### Densities of states near the Fermi level of crystals that contain copper

The table below lists the densities of states near the Fermi level of 8 crystals that contain copper, calculated with RPBE in SIESTA 5.4.2. The geometries used were taken from prior relaxations with PBEsol. No calculation was needed for the mean atomic mass, which followed from the formula.

| crystal | DOS within 0.2 eV of the Fermi level (states/eV per atom) | mean atomic mass (u) |
|---|---|---|
| CuAgRu (P3m1) | 0.923 | 90.83 |
| Ni3Cu3Sn2 (Pm) | 0.513 | 75.52 |
| ZrCu (Cm) | 0.984 | 77.39 |
| CuAgIr (P3m1) | 0.731 | 121.21 |
| Al4Cu (Ccce) | 0.328 | 34.29 |
| Ba2CuHgO4 (P4/mmm) | 0.090 | 75.35 |
| Al2Cu (I4/mcm) | 0.337 | 39.17 |
| SrCu2As2 (I4/mmm) | 0.358 | 72.91 |

The upper end of the density of states near the Fermi level range was 0.984 states/eV per atom, for ZrCu. The lower end was 0.090 states/eV per atom, for Ba2CuHgO4. In most cases, the crystals with the higher mean atomic mass also showed the higher density of states near the Fermi level. CuAgIr and ZrCu went against this trend. CuAgIr had the higher mean atomic mass of the two (121.21 u against 77.39 u), yet its density of states near the Fermi level was lower: 0.731 states/eV per atom against 0.984 states/eV per atom. Ni3Cu3Sn2 and Ba2CuHgO4 had nearly the same mean atomic mass (75.52 u and 75.35 u) but clearly different density of states near the Fermi level: 0.513 states/eV per atom against 0.090 states/eV per atom.